## Density, volume per atom and formation energy of crystals that contain magnesium

Here we turn to 12 crystals that contain magnesium. Their density, volume per atom and formation energy, as calculated with SevenNet-l3i5 in SevenNet 0.13.0, are listed in the table that follows. Unlike the other columns, the mean atomic mass is not calculated but simply read off from the formula.

| crystal | structure | density (g/cm³) | mean atomic mass (u) | volume per atom (Å³) | formation energy (eV/atom) |
|---|---|---|---|---|---|
| Ca6MgAu | C2/m | 2.773 | 57.72 | 34.56 | -0.1691 |
| MgPb4Te2Se3 | Cm | 7.308 | 134.52 | 30.57 | -0.5867 |
| Mg3Sb2 | Pn-3m | 3.511 | 63.29 | 29.93 | -0.2997 |
| LaMg7 | P4/mmm | 2.518 | 38.63 | 25.47 | -0.0238 |
| Mg5ZnS6 | R3 | 2.317 | 31.61 | 22.66 | -1.3181 |
| Mg2Zn2Si4P5N3 | P1 | 3.120 | 30.54 | 16.25 | -0.4979 |
| Mg2ZrTiO6 | Amm2 | 3.355 | 28.37 | 14.04 | -2.7331 |
| MgZnO2 | Cmmm | 3.922 | 30.42 | 12.88 | -2.0143 |
| MgNb2O5 | Cmcm | 4.744 | 36.26 | 12.69 | -2.4378 |
| Mg6CdHgF16 | C2/m | 4.186 | 31.78 | 12.61 | -3.1128 |
| La2MgTiO6 | R-3 | 5.957 | 44.60 | 12.43 | -3.2665 |
| Mg3Zn5O8 | Pm | 4.439 | 32.99 | 12.34 | -1.8897 |

On the whole, crystals with a higher formation energy also tend to have a larger volume per atom, although the trend is not without exceptions. Looking closely, Mg3Zn5O8 and Mg2ZrTiO6 do not fit the pattern. The formation energy is -1.8897 eV/atom for Mg3Zn5O8 and -2.7331 eV/atom for Mg2ZrTiO6, while the volume per atom is 12.34 Å³ for Mg3Zn5O8 and 14.04 Å³ for Mg2ZrTiO6, so the volume per atom of Mg3Zn5O8 is smaller. In the table, Ca6MgAu has the largest volume per atom and Mg3Zn5O8 the smallest, with values of 34.56 Å³ and 12.34 Å³ respectively. Averaging over the 5 crystals that contain oxygen, we obtain a volume per atom of 12.88 Å³, whereas the rest of the table gives 24.58 Å³.